### Substitution energy and distance to the site's neighbours across germanium-doped crystals that contain oxygen

We look at 7 germanium-doped crystals that contain oxygen. Their substitution energy and distance to the site's neighbours were calculated with r2SCAN+D3(BJ). The code was the unnamed code.

```
crystal   crystal structure                      defect  substitution energy (eV)  mean distance to neighbours (Å)
LiTaO3                  R3c  Ge-doped, cell of 40 atoms                      9.85                             2.27
KNbO3                  Amm2  Ge-doped, cell of 40 atoms                      6.88                             1.95
LiNbO3                  R3c  Ge-doped, cell of 40 atoms                      6.77                             1.91
NaAlO2                 R-3m  Ge-doped, cell of 64 atoms                      6.75                             2.05
AlInO3             P6_3/mmc  Ge-doped, cell of 30 atoms                      5.73                             1.92
AsPO4                  Pnma  Ge-doped, cell of 48 atoms                      4.63                             1.75
GaBiTeO6               P312  Ge-doped, cell of 54 atoms                      2.40                             1.90
```

Sort the crystals by distance to the site's neighbours. The substitution energy then mostly rises along the list. So a larger distance to the site's neighbours tends to go with a higher substitution energy. Compare Ge-doped NaAlO2 with Ge-doped KNbO3. Ge-doped NaAlO2 has the larger distance to the site's neighbours: 2.05 Å against 1.95 Å. Its substitution energy is lower, though: 6.75 eV against 6.88 eV. The distance to the site's neighbours of Ge-doped LiNbO3 is 1.91 Å. For Ge-doped GaBiTeO6, it is 1.90 Å, nearly the same. But the substitution energy values are 6.77 eV and 2.40 eV. The largest distance to the site's neighbours in the table belongs to Ge-doped LiTaO3. The smallest belongs to Ge-doped AsPO4. Defect energies are given for neutral defects, with atoms taken from or added to the pure elements.